Calculated minimum direct gap and formation energy for crystals of two elements

The minimum direct gap and formation energy shown here were calculated for 9 crystals of two elements with VASP 6.6.1 at the r2SCAN level.

```
crystal  structure  minimum direct gap (eV)  formation energy (eV/atom)
Bi2O3        P-3m1                    1.923                     -1.2217
B4C           R-3m                    1.840                     -0.0718
Si5Sn         Imm2                    0.781                      0.0758
SiO2        I4/mmm                    6.073                     -3.0390
PbS2        I4/mcm                    1.052                     -0.4184
BiP            R3m                    0.466                      0.0870
Si5Ge         P31m                    1.056                      0.0189
CaF2        rutile                    7.549                     -4.1738
SiGe7         P3m1                    0.371                      0.0182
```

A higher formation energy tends to come with a smaller minimum direct gap. The trend does not always hold. Si5Sn has a higher formation energy than SiGe7 (0.0758 eV/atom against 0.0182 eV/atom), yet its minimum direct gap is larger: 0.781 eV compared with 0.371 eV.